## Calculated shear modulus and elastic constant C44 for crystals of space group I4/mcm

We run PET-MAD-S 1.6 calculations in UPET on 8 crystals of space group I4/mcm and collect their shear modulus and elastic constant C44 in the table below. Unlike the other columns, the mean atomic mass follows from the formula rather than from the calculations.

<table>
<tr><th>crystal</th><th>mean atomic mass (u)</th><th>shear modulus (GPa)</th><th>C44 (GPa)</th></tr>
<tr><td>KHCl2</td><td>27.8</td><td>10</td><td>7.37</td></tr>
<tr><td>NaGaTe2</td><td>87.0</td><td>11</td><td>12.00</td></tr>
<tr><td>Hf2Rh</td><td>153.3</td><td>28</td><td>16.62</td></tr>
<tr><td>Al5Cu</td><td>33.1</td><td>39</td><td>37.06</td></tr>
<tr><td>Al5Pd</td><td>40.2</td><td>49</td><td>44.23</td></tr>
<tr><td>RuSn2</td><td>112.8</td><td>52</td><td>49.98</td></tr>
<tr><td>RuGe2</td><td>82.1</td><td>63</td><td>68.14</td></tr>
<tr><td>V4MoSi3</td><td>48.0</td><td>115</td><td>86.05</td></tr>
</table>

Ranking by elastic constant C44 gives the same list as ranking by shear modulus, without a single swap. The elastic constant C44 runs from 7.37 GPa for KHCl2 up to 86.05 GPa for V4MoSi3.